The table below gives the defect formation energy and maximum gap near the Fermi level of 10 point defects in crystals that contain silicon, which I calculated with PBEsol in Quantum ESPRESSO.

```
crystal    crystal structure                                               defect  defect formation energy (eV)  max. gap near the Fermi level (eV)
HfSiC2                   R3m                     H interstitial, cell of 29 atoms                          0.58                               1.169
Zn2SiGeN4                 Pc                  Si-on-Ge antisite, cell of 32 atoms                         -2.31                               2.788
SiGeO4               P-42_1m  O vacancy (next to 2 Ge and 1 Si), cell of 23 atoms                          4.76                               2.851
SiGe                      Cm                    Li interstitial, cell of 33 atoms                          0.13                               0.415
SiPbC2                  P3m1    Pb-on-Si antisite (site 1 of 2), cell of 32 atoms                          2.70                               0.423
SiSnC2                 P-4m2                         Sn vacancy, cell of 31 atoms                          5.31                               0.940
TiSiC2                  P3m1                         Si vacancy, cell of 35 atoms                          5.11                               0.513
SiGe3N4O2                 P1           O vacancy (next to 2 Ge), cell of 29 atoms                          3.28                               2.876
Si3SnC4                 P3m1    Sn-on-Si antisite (site 1 of 3), cell of 32 atoms                          2.51                               0.959
SiPbO3      cubic perovskite                  Si-on-Pb antisite, cell of 40 atoms                          1.50                               1.636
```

Of all entries, the O vacancy in SiGe3N4O2 shows the largest maximum gap near the Fermi level (2.876 eV) and the Li interstitial in SiGe the smallest (0.415 eV). Sorting by defect formation energy does not bring the maximum gap near the Fermi level into any clear order. I treat the defects as neutral and give their energies for atoms exchanged with the pure elements.